### A table of band gap and maximum atomic spin moment for crystals that contain chromium

Below you will find 6 crystals that contain chromium. Their band gap and maximum atomic spin moment were calculated with mBJ, and VASP 6.6.1 was the program used. Before these calculations, the crystal structures had been relaxed with r2SCAN. Unlike the other columns, the mean atomic mass comes from the formula alone, not from the calculations.

| crystal | structure | mean atomic mass (u) | band gap (eV) | max. spin moment of an atom (μB) |
|---|---|---|---|---|
| MgCr2O4 | I4_1/amd | 27.47 | 3.5 | 2.74 |
| MgCr4CoO8 | F-43m | 29.94 | 2.7 | 2.80 |
| ZnCr4CoO8 | F-43m | 32.88 | 2.7 | 2.80 |
| Cr4CdCoO8 | F-43m | 36.24 | 2.8 | 2.80 |
| CaCr4CoO8 | F-43m | 31.07 | 2.9 | 2.81 |
| NaCrSe2 | R-3m | 58.23 | 1.7 | 2.85 |

- Next, compare maximum atomic spin moment and mean atomic mass. In this table, a larger maximum atomic spin moment usually goes along with a higher mean atomic mass.
- Looking closely, CaCr4CoO8 and Cr4CdCoO8 do not fit the pattern. The maximum atomic spin moment is 2.81 μB for CaCr4CoO8 and 2.80 μB for Cr4CdCoO8, while the mean atomic mass is 31.07 u for CaCr4CoO8 and 36.24 u for Cr4CdCoO8, so the mean atomic mass of CaCr4CoO8 is lower.
- Looking down the column, NaCrSe2 has the largest maximum atomic spin moment in the table (2.85 μB), while MgCr2O4 has the smallest (2.74 μB).

One caution: a calculation like this cannot show that all of these crystals can be made, and some of them exist only on paper.